# Crystals of space group P4mm: calculated volume per atom, density and band gap

Listed below are 6 crystals of space group P4mm together with their volume per atom, density and band gap, as calculated with TPSS in VASP. It should be kept in mind that the mean atomic mass follows from the formula alone and is not a computed result. Calculations of this kind do not tell us whether all of these crystals can be made, and some of them exist only on paper.

```
crystal	volume per atom (Å³)	density (g/cm³)	mean atomic mass (u)	band gap (eV)
RuWMoO9	13.80	5.261	44	0.00
Al2NiRu	12.67	7.001	53	0.00
SnPbO3	13.85	8.963	75	1.42
AlAuTeSe	22.43	7.967	108	0.00
GaAuTeSe	22.60	8.692	118	0.00
InAuTeSe	24.76	8.691	130	0.00
```

The band gap and the density broadly go together: where the band gap is larger, the density is usually higher as well.